## Films with (10-10) faces that contain hafnium: surface energy and mean nearest-neighbour distance

For 7 films with (10-10) faces that contain hafnium, the table gives the surface energy and mean nearest-neighbour distance. The calculations used PET-OMAD-S as implemented in UPET.

| crystal | crystal structure | film | surface energy (J/m²) | mean nearest-neighbour distance (Å) |
|---|---|---|---|---|
| ZrHf(10-10) | R-3m | 5.4 Å | 1.625 | 2.95 |
| Hf(10-10) | hcp | 10.9 Å | 1.780 | 3.06 |
| Hf2S(10-10) | P6_3/mmc | 5.9 Å | 1.990 | 2.52 |
| Hf2CN(10-10) | P-3m1 | 8.2 Å | 2.335 | 2.22 |
| HfTi2N3(10-10) | P-3m1 | 8.0 Å | 2.941 | 2.03 |
| Hf3CN2(10-10) | P-3m1 | 11.2 Å | 3.017 | 2.16 |
| HfNbC2(10-10) | R-3m | 4.6 Å | 3.955 | 2.08 |

- The highest surface energy in the table is that of HfNbC2(10-10), 3.955 J/m². The lowest is that of ZrHf(10-10), 1.625 J/m².
- The surface energy tends to fall as the mean nearest-neighbour distance rises.
- The tendency does not hold for Hf(10-10) and ZrHf(10-10). Although the mean nearest-neighbour distance of Hf(10-10) is larger (3.06 Å against 2.95 Å), its surface energy is higher (1.780 J/m² against 1.625 J/m²).
- Crystals that contain carbon (3 of them) have a mean surface energy of 3.102 J/m², compared with 2.084 J/m² for the others.